Table of band gap and electron affinity for sheets that contain antimony

For this exercise we computed the band gap and electron affinity of 9 sheets that contain antimony with PBEsol, using Quantum ESPRESSO, and collected the results in the following table.

| crystal | band gap (eV) | electron affinity (eV) |
|---|---|---|
| ScSb2Se4Br | 0.93 | 4.3 |
| Bi4Sb2Se9 | 0.54 | 5.1 |
| Bi3SbTe6 | 0.84 | 4.4 |
| BiSb3S6 | 0.66 | 5.2 |
| ScInSb4Se8Br2 | 1.19 | 4.3 |
| Sb2O3 | 2.89 | 2.8 |
| BiSb3Te6 | 0.73 | 4.3 |
| Bi4Sb2S9 | 0.64 | 5.3 |
| BiSb3Se6 | 0.54 | 5.0 |

Crystals with a larger band gap tend to have a smaller electron affinity. Not every pair follows the trend. Compare BiSb3S6 and BiSb3Se6: the band gap is 0.66 eV for BiSb3S6 and 0.54 eV for BiSb3Se6, while the electron affinity is 5.2 eV and 5.0 eV, so here the electron affinity is larger for the crystal whose band gap is larger. For the 6 crystals in the table that contain bismuth, the band gap averages 0.66 eV. The other crystals have a mean band gap of 1.67 eV.